For 6 point defects in crystals that contain boron, the table lists the defect formation energy and outward shift of the neighbours as computed with LDA. I ran all calculations in the unnamed plane-wave code.

| crystal | crystal structure | defect | defect formation energy (eV) | mean outward shift of neighbours (Å) |
|---|---|---|---|---|
| Sc3Al3GaIn4BN12 | P3 | N vacancy (site 1 of 8), cell of 23 atoms | 4.37 | 0.5 |
| FeCoNi2B4 | Pm | Fe-on-Ni antisite (site 2 of 2), cell of 32 atoms | −0.53 | 0.0 |
| Fe3CoB2 | Fmm2 | Fe vacancy (next to 4 B, 3 Co and 8 Fe), +1.6% biaxial strain in the (010) plane, cell of 23 atoms | 2.44 | 0.0 |
| WB | I4_1/amd | B vacancy, cell of 31 atoms | 0.53 | 0.0 |
| Ru3OsB8 | Amm2 | Ru vacancy (site 2 of 2), cell of 35 atoms | 3.95 | −0.1 |
| Ga2BP3 | Cc | B-on-Ga antisite (site 1 of 2), cell of 36 atoms | 0.96 | −0.3 |

I find the highest defect formation energy for the N vacancy in Sc3Al3GaIn4BN12 and the lowest for the Fe-on-Ni antisite in FeCoNi2B4, at 4.37 eV and −0.53 eV respectively. I find no clear relation between the outward shift of the neighbours and the defect formation energy in this set.